Calculated minimum optical phonon frequency, longitudinal speed of sound, Debye temperature and Poisson's ratio of crystals of three elements

For 9 crystals of three elements we tabulate the minimum optical phonon frequency, longitudinal speed of sound, Debye temperature and Poisson's ratio. These are computed results, obtained with PBEsol using VASP 6.6.1.

| crystal | structure | min. optical phonon at Γ (cm⁻¹) | longitudinal speed of sound (km/s) | elastic Debye temperature (K) | Poisson's ratio |
|---|---|---|---|---|---|
| Ga3AlN4 | P-43m | 189.1 | 7.86 | 662.71 | 0.261 |
| Fe2SbTe | P-6m2 | 148.9 | 4.94 | 364.09 | 0.259 |
| Al3P2N | Imm2 | 136.3 | 8.39 | 606.73 | 0.278 |
| Sc5GaN6 | C2/m | 129.7 | 9.21 | 814.25 | 0.227 |
| Sc2AlN3 | Immm | 125.1 | 10.14 | 928.11 | 0.211 |
| GaIn3N4 | P-4m2 | 91.1 | 5.79 | 411.83 | 0.315 |
| Zn2BeS3 | R3m | 69.2 | 6.05 | 417.40 | 0.295 |
| AlGeP | P3m1 | 68.3 | 6.48 | 443.50 | 0.254 |
| Zn3CdO4 | Pmm2 | 63.9 | 5.40 | 331.04 | 0.389 |

The highest Poisson's ratio in the table belongs to Zn3CdO4, at 0.389, and the lowest to Sc2AlN3, at 0.211. As a general trend, a crystal with a higher Debye temperature tends to have a lower Poisson's ratio. The trend does not hold for Ga3AlN4 and AlGeP. Although the Debye temperature of Ga3AlN4 is higher (662.71 K against 443.50 K), its Poisson's ratio of 0.261 is higher than the 0.254 of AlGeP. If we separate out the 4 crystals that contain aluminium, their mean Poisson's ratio comes to 0.251, compared with 0.297 for the rest.